### Computed volume per atom, bulk modulus and shear modulus of crystals that contain arsenic

The following table covers 6 crystals that contain arsenic and gives their volume per atom, bulk modulus and shear modulus as calculated with PBE+D3(BJ) in the unnamed plane-wave code.

```
crystal      structure  volume per atom (Å³)  bulk modulus (GPa)  shear modulus (GPa)
Al4B4AsP3N4      P-6m2                  14.3                82.7                   49
Ge3As4           P-43m                  22.9                54.0                   31
NaAsSe2           R-3m                  22.4                47.1                   30
As2Te3            C2/m                  27.5                35.0                   26
As2Se3            C2/m                  22.9                33.8                   25
Cd2AsCl            R3m                  29.2                30.5                    7
```

Sorting by bulk modulus puts the crystals in exactly the same order as sorting by shear modulus, without exception. The shear modulus ranges from 7 GPa for Cd2AsCl up to 49 GPa for Al4B4AsP3N4.